Calculations with LDA in VASP gave the density and mean nearest-neighbour distance of the 9 crystals that contain phosphorus listed here. Unlike the other columns, the mean atomic mass was derived from the formula rather than calculated. Calculations of this kind did not show whether all of these crystals can be made, and some of them exist only on paper.

```
crystal	structure	density (g/cm³)	mean nearest-neighbour distance (Å)	mean atomic mass (u)
Al3SbP2	P3m1	3.2	2.401	44
AlGaB3P3N2	Cm	3.5	1.767	25
Ga4AsP3	R3m	4.6	2.345	56
ZnSnP2	Aem2	4.7	2.368	62
Ga2PN	P-4m2	5.1	2.082	46
AlIn2Bi2P	I-4m2	6.3	2.657	118
Ba2SbPO6	Fm-3m	6.8	2.017	52
Lu3In2P5	C2/m	7.5	2.705	91
MnNiP	Pnma	7.6	2.188	48
```

Lu3In2P5 showed the largest mean nearest-neighbour distance in the table (2.705 Å), while the smallest mean nearest-neighbour distance, 1.767 Å, was found for AlGaB3P3N2. The crystals with the larger mean nearest-neighbour distance generally also had the higher mean atomic mass. An exception was Al3SbP2: its mean nearest-neighbour distance of 2.401 Å was larger than the 2.017 Å of Ba2SbPO6, yet its mean atomic mass, 44 u, was lower than that of Ba2SbPO6, 52 u.